**Results for crystals of space group Fdd2 that contain germanium, mean nearest-neighbour distance, lattice parameter b, formation energy and lattice parameter c**

The table lists 6 crystals of space group Fdd2 that contain germanium. For each, the mean nearest-neighbour distance, lattice parameter b, formation energy and lattice parameter c come from r2SCAN calculations run in GPAW 26.7.0.

```
crystal	mean nearest-neighbour distance (Å)	b (Å)	formation energy (eV/atom)	c (Å)
WSiGe	2.63	9.05	0.08	8.1019
MoSiGe	2.57	8.77	-0.17	8.2941
VSiGe	2.51	8.50	-0.23	8.2488
TaSiGe	2.56	8.69	-0.27	8.7789
TiSiGe	2.58	8.65	-0.44	8.4300
HfSiGe	2.67	8.98	-0.44	8.7705
```

Of the crystals in the table, TaSiGe has the largest lattice parameter c, 8.7789 Å, and WSiGe the smallest lattice parameter c, 8.1019 Å. The formation energy and the lattice parameter c mostly run opposite: where the formation energy is higher, the lattice parameter c tends to be smaller. TaSiGe and TiSiGe go against this. The formation energy of TaSiGe is higher (-0.27 eV/atom against -0.44 eV/atom), but its lattice parameter c is larger (8.7789 Å against 8.4300 Å).